Values of distance to the site's neighbours and change in volume per atom were calculated for 13 point defects in crystals that contain titanium using SevenNet-0 in SevenNet 0.13.0 and are tabulated here.

| crystal | crystal structure | defect | mean distance to neighbours (Å) | change in volume (%) |
|---|---|---|---|---|
| TiRu | CsCl type | Mn-doped, cell of 32 atoms | 2.6090 | −0.637 |
| TiSi | Pnma | 6.25% V | 2.5912 | −0.976 |
| TiTaAl6 | P4/mmm | Sn-doped, cell of 32 atoms | 2.9215 | 1.794 |
| Ti2In5 | P4/mbm | Cd-doped, cell of 28 atoms | 3.0897 | −0.093 |
| ZrHfTiN3 | P3m1 | 25% Sc | 2.2589 | −0.725 |
| TiB2 | P6/mmm | 6.25% Nb | 2.4139 | 0.610 |
| SrTiO3 | cubic perovskite | 8.33% N | 1.9418 | 1.381 |
| TiGaCu6 | P4/mmm | Li-doped, cell of 32 atoms | 2.6206 | −0.462 |
| TiO2 | Pnma | 25% Sb | 2.0339 | 5.503 |
| Zr2HfTiO8 | I-4 | V-doped, cell of 48 atoms | 1.8447 | 1.630 |
| TiNb3N4 | P-6m2 | 6.25% C | 2.2448 | 0.283 |
| Ti4AlN3 | P6_3/mmc | 12.5% Mn | 2.0630 | −1.494 |
| TiMnP2 | P-3m1 | 12.5% Se | 2.5265 | 1.681 |

Sorting by distance to the site's neighbours does not produce any recognizable order in the change in volume per atom. The largest and smallest values of change in volume per atom are found for TiO2 with 25% Sb (5.503 %) and Ti4AlN3 with 12.5% Mn (−1.494 %) respectively. Crystals that contain oxygen, 3 in total, average 2.838 % in change in volume per atom, compared with −0.002 % for the remaining ones.